The table below lists the density of states near the Fermi level and defect formation energy of 10 point defects in crystals that contain germanium, all calculated with PBE in GPAW.

\begin{tabular}{lrrrr}
\hline
crystal & crystal structure & defect & DOS within 0.4 eV of the Fermi level (states/eV per atom) & defect formation energy (eV) \\
\hline
Ge3C & P-4m2 & Ge vacancy (next to 4 Ge), cell of 31 atoms & 0.141 & -0.8 \\
W2SiGeO8 & Pmmm & W vacancy (site 2 of 2), cell of 35 atoms & 0.189 & -0.4 \\
Si2GeC & R3m & Si-on-Ge antisite, cell of 28 atoms & 0.211 & -0.4 \\
Si3GeSn2 & Imm2 & Sn vacancy (next to 2 Si and 2 Sn), cell of 29 atoms & 0.157 & 0.9 \\
Si3Ge2C & Imm2 & C-on-Ge antisite, cell of 30 atoms & 0.079 & 1.0 \\
V4GeS8 & F-43m & S vacancy (4-fold site), cell of 25 atoms & 0.493 & 1.6 \\
GeSn & R-3m & Ge vacancy, cell of 27 atoms & 0.290 & 1.7 \\
Na2Al2SiGe & P4mm & Na-on-Ge antisite, cell of 24 atoms & 0.245 & 2.0 \\
MoSiGe & Pmn2\_1 & Ge vacancy (8-fold site), cell of 23 atoms & 0.387 & 2.7 \\
Ta3Si5Ge & C2 & Ta vacancy (10-fold site), cell of 26 atoms & 0.304 & 3.0 \\
\hline
\end{tabular}

Of the crystals listed, the Ta vacancy in Ta3Si5Ge has the highest defect formation energy (3.0 eV), while the lowest defect formation energy belongs to the Ge vacancy in Ge3C (-0.8 eV). In these crystals, a higher defect formation energy generally goes along with a higher density of states near the Fermi level. Comparing the C-on-Ge antisite in Si3Ge2C with the W vacancy in W2SiGeO8 shows a departure from the tendency: the C-on-Ge antisite in Si3Ge2C has the higher defect formation energy (1.0 eV versus -0.4 eV) but the lower density of states near the Fermi level (0.079 states/eV per atom versus 0.189 states/eV per atom). All defects considered here are neutral. Their energies are given for atoms exchanged with the pure elements.